For 6 films that contain nitrogen, the electron affinity and ionisation energy were calculated in SIESTA at the vdW-DF level and are listed below. Before these calculations, all structures were relaxed using PBEsol.

| crystal | crystal structure | film | electron affinity (eV) | ionisation energy (eV) |
|---|---|---|---|---|
| SrZn2N2(110) | P2/m | 10.2 Å | 2.572 | 2.6 |
| ScAlGaN3(110) | I4mm | 6.5 Å | 2.558 | 4.1 |
| Sc2AlN3(10-10) | P-3m1 | 5.3 Å | 2.957 | 4.7 |
| AlGaPN(11-20) | – | 8 Å, N at the surface | 4.745 | 5.0 |
| B2PN(11-20) | R3m | 5.8 Å | 4.223 | 5.5 |
| GaAlN2(11-20) | P3m1 | 9.4 Å | 3.387 | 5.9 |

Electron affinity ranges from 2.558 eV for ScAlGaN3(110) up to 4.745 eV for AlGaPN(11-20). As a general tendency, a larger electron affinity goes with a higher ionisation energy in this table.

Compare AlGaPN(11-20) with GaAlN2(11-20). The electron affinity of AlGaPN(11-20) is larger (4.745 eV against 3.387 eV), yet its ionisation energy (5.0 eV) is lower than that of GaAlN2(11-20) (5.9 eV). For SrZn2N2(110) and ScAlGaN3(110), electron affinity is almost identical at 2.572 eV and 2.558 eV, whereas ionisation energy differs clearly, at 2.6 eV and 4.1 eV.